Table of electron affinity, ionisation energy, band gap and mean nearest-neighbour distance for films with (11-20) faces that contain chlorine

This table gives the electron affinity, ionisation energy, band gap and mean nearest-neighbour distance of 16 films with (11-20) faces that contain chlorine. The values come from PBEsol calculations run in VASP.

| crystal | crystal structure | film | electron affinity (eV) | ionisation energy (eV) | band gap (eV) | mean nearest-neighbour distance (Å) |
|---|---|---|---|---|---|---|
| LiAgCl2(11-20) | R-3m | 3.7 Å | 3.17 | 7.14 | 3.968 | 2.30 |
| RbBa2PCl2(11-20) | P-6m2 | 6.7 Å | 2.04 | 2.47 | 0.433 | 3.06 |
| Na4TlBrCl4(11-20) | R-3m | 8.1 Å | 2.31 | 5.82 | 3.504 | 2.75 |
| Li3AgPCl(11-20) | R3m | 10.6 Å | 2.93 | 4.43 | 1.500 | 2.39 |
| Cs2TiPCl(11-20) | P-6m2 | 4.3 Å | 2.35 | 2.55 | 0.192 | 2.92 |
| Mg2AsCl(11-20) | R3m | 6.5 Å | 3.99 | 4.63 | 0.640 | 2.53 |
| Ba2TlPCl2(11-20) | P-6m2 | 4.4 Å | 2.45 | 2.89 | 0.440 | 2.98 |
| LiAg2BrCl2(11-20) | P3m1 | 5.8 Å | 4.30 | 6.38 | 2.078 | 2.46 |
| Ba2PCl(11-20) | R-3m | 6.9 Å | 2.33 | 2.90 | 0.563 | 3.07 |
| Mg2PCl(11-20) | P-6m2 | 4.5 Å | 3.36 | 5.29 | 1.938 | 2.52 |
| Ca2SbCl(11-20) | P3m1 | 9.2 Å | 2.80 | 4.09 | 1.291 | 2.81 |
| Ag2BrCl(11-20) | R-3m | 7.9 Å | 4.67 | 5.64 | 0.970 | 2.63 |
| K2BrCl(11-20) | R-3m | 6.8 Å | 1.62 | 5.52 | 3.898 | 3.12 |
| CsClO3(11-20) | R3m | 6.3 Å | 1.00 | 6.42 | 5.424 | 1.81 |
| Cd2AsCl(11-20) | R3m | 4.4 Å | 3.72 | 5.59 | 1.875 | 2.53 |
| Li2BrCl(11-20) | – | 8 Å, Cl at the surface | 1.93 | 7.23 | 5.301 | 2.34 |

The largest mean nearest-neighbour distance in the table belongs to K2BrCl(11-20), at 3.12 Å. The smallest belongs to CsClO3(11-20), at 1.81 Å. Crystals with a larger mean nearest-neighbour distance mostly have a lower ionisation energy. This is a tendency, and exceptions occur. Na4TlBrCl4(11-20) and Li3AgPCl(11-20) go against this tendency. Na4TlBrCl4(11-20) has the larger mean nearest-neighbour distance of the two (2.75 Å against 2.39 Å). Yet its ionisation energy is higher (5.82 eV against 4.43 eV). K2BrCl(11-20) and Cs2TiPCl(11-20) form one more exception. With 3.12 Å, K2BrCl(11-20) has a larger mean nearest-neighbour distance than Cs2TiPCl(11-20) with 2.92 Å. Even so, K2BrCl(11-20) has a higher ionisation energy, at 5.52 eV against 2.55 eV. The mean nearest-neighbour distance is almost equal for Ba2PCl(11-20) (3.07 Å) and K2BrCl(11-20) (3.12 Å). The ionisation energy is 2.90 eV for Ba2PCl(11-20) and 5.52 eV for K2BrCl(11-20).